We calculated the work function and density of states near the Fermi level of 6 films with (100) faces with optB88-vdW in VASP 6.6.1. The results are collected in the table below. The structures used here are not relaxed with the same method. They were relaxed earlier with PBEsol.

\begin{tabular}{lrrrr}
\hline
crystal & crystal structure & film & work function (eV) & DOS within 0.2 eV of the Fermi level (states/eV per atom) \\
\hline
PtIrSiGe(100) & Pmn2\_1 & 7.2 Å & 5.1 & 0.5 \\
LaSbTe(100) & P4/nmm & 10.9 Å & 4.6 & 0.4 \\
HfTiSi3Ge(100) & C2 & 8.6 Å & 4.3 & 0.5 \\
TiSi2(100) & Fddd & 6.0 Å & 4.2 & 0.7 \\
TaMo(100) & Cmmm & 11.2 Å & 4.2 & 1.2 \\
HfTiSi2(100) & Pmn2\_1 & 5.5 Å & 4.2 & 0.5 \\
\hline
\end{tabular}

In general, the density of states near the Fermi level is lower where the work function is larger, although there are exceptions. PtIrSiGe(100) and LaSbTe(100) do not follow this tendency. PtIrSiGe(100) has the larger work function (5.1 eV against 4.6 eV), but its density of states near the Fermi level is higher (0.5 states/eV per atom against 0.4 states/eV per atom). Split the table in two groups. The 3 crystals that contain titanium have a mean work function of 4.2 eV, and all others have a mean of 4.6 eV.